Table of Young's modulus, formation energy and elastic constant C11 for crystals that contain aluminium

Calculations with MACE-MPA-0+D3(BJ) in MACE 0.3.16 gave the Young's modulus, formation energy and elastic constant C11 listed here for 7 crystals that contain aluminium.

| crystal | structure | Young's modulus (GPa) | formation energy (eV/atom) | C11 (GPa) |
|---|---|---|---|---|
| GaAlSb2 | P-4m2 | 68.2 | −0.103 | 101.2 |
| Al2AsP | R3m | 101.1 | −0.497 | 156.2 |
| Al8Te2Se3S3 | P3m1 | 36.5 | −0.615 | 62.1 |
| Al4GaInN6 | P3m1 | 223.9 | −1.097 | 310.2 |
| ScAlSe3 | P3m1 | 58.1 | −1.270 | 93.4 |
| AlInO3 | R-3 | 237.4 | −2.481 | 340.7 |
| ScAl3O6 | R-3 | 263.2 | −3.309 | 390.2 |

Ranking the crystals by elastic constant C11 gave the same sequence as ranking them by Young's modulus, without exception.